The table lists the band gaps of 8 crystals that contain copper, calculated with RPBE+D3 in GPAW 26.7.0. Crystal structures were taken from earlier PBE relaxations. Mean atomic masses follow directly from the formulas and are not calculation results.

```
crystal         structure  band gap (eV)  mean atomic mass (u)
MgCuPBr            P4/mmm           0.00                  49.7
Cu2PbPN            P4/mmm           0.00                  75.9
GaInCu2O4           P-3m1           0.35                  47.0
Al2GaIn3Cu6O12      P-31m           0.62                  43.4
AlCu               P4/mmm           0.00                  45.3
GaCuO2           P6_3/mmc           0.77                  41.3
GaInCu2O4           P-6m2           0.34                  47.0
InCuO2           P6_3/mmc           0.27                  52.6
```

The mean atomic mass is usually lower where the band gap is larger. InCuO2 runs against this trend: its band gap is larger than that of AlCu (0.27 eV against 0.00 eV), yet its mean atomic mass is higher (52.6 u against 45.3 u). For the 5 crystals that contain oxygen, the mean band gap comes to 0.47 eV. The other crystals average 0.00 eV.